### Computed entropy at 298 K and mean nearest-neighbour distance for a set of crystals that contain chlorine

The table below gives the entropy at 298 K and mean nearest-neighbour distance of 8 crystals that contain chlorine, as calculated with PET-OMAD-S in UPET 0.3.1.

| crystal | structure | entropy at 298 K (J/(K·mol of atoms)) | mean nearest-neighbour distance (Å) |
|---|---|---|---|
| CsCl | CsCl type | 51.38 | 3.5188 |
| Rb4BrCl3 | Pm-3m | 49.86 | 3.3141 |
| Na4Br3Cl | Pm-3m | 42.06 | 2.9309 |
| Na2BrCl | P4/mmm | 40.37 | 2.8905 |
| BaClF | P4/nmm | 36.33 | 2.8131 |
| Cs2InAgCl6 | Fm-3m | 46.60 | 2.7732 |
| Sr2H2BrCl | P4mm | 28.39 | 2.6712 |
| LuBi2ClO4 | P4/mmm | 27.00 | 2.3724 |

Taken as a whole, the table shows a larger mean nearest-neighbour distance for crystals whose entropy at 298 K is higher. Compare Cs2InAgCl6 and Na2BrCl: the entropy at 298 K is higher for Cs2InAgCl6 (46.60 J/(K·mol of atoms) against 40.37 J/(K·mol of atoms)), whereas the mean nearest-neighbour distance of Cs2InAgCl6 is smaller (2.7732 Å against 2.8905 Å). This does not follow the tendency. The values of mean nearest-neighbour distance lie between 2.3724 Å, found for LuBi2ClO4, and 3.5188 Å, found for CsCl.